I used VASP with r2SCAN+D3(BJ) to calculate the mean nearest-neighbour distance and minimum direct gap for 10 crystals that contain caesium. The table gives the values I obtained. The mean atomic mass follows from the formula of each crystal and was not obtained from the calculations.

| crystal | mean nearest-neighbour distance (Å) | mean atomic mass (u) | minimum direct gap (eV) |
|---|---|---|---|
| CsKGe2Br6 (Pm) | 2.6909 | 80 | 3.51 |
| CsBr (zinc blende) | 3.5120 | 106 | 4.78 |
| CsNaF2 (R-3m) | 2.5519 | 48 | 6.33 |
| Cs2SnCl6 (Fm-3m) | 2.7155 | 66 | 3.13 |
| CsLaGe2O6 (P4/mmm) | 2.0934 | 51 | 0.33 |
| Cs3BiSbBr9 (P3m1) | 3.0183 | 103 | 2.46 |
| CsCaF3 (cubic perovskite) | 2.4411 | 46 | 8.08 |
| CsNaICl (P4/mmm) | 3.2640 | 80 | 4.03 |
| CsCdCl3 (cubic perovskite) | 2.8324 | 70 | 3.04 |
| CsCaBr3 (cubic perovskite) | 3.0715 | 83 | 5.50 |

The minimum direct gap and the mean atomic mass do not seem to be related in any clear way here. At the top of the range for minimum direct gap is CsCaF3 with 8.08 eV, and at the bottom is CsLaGe2O6 with 0.33 eV.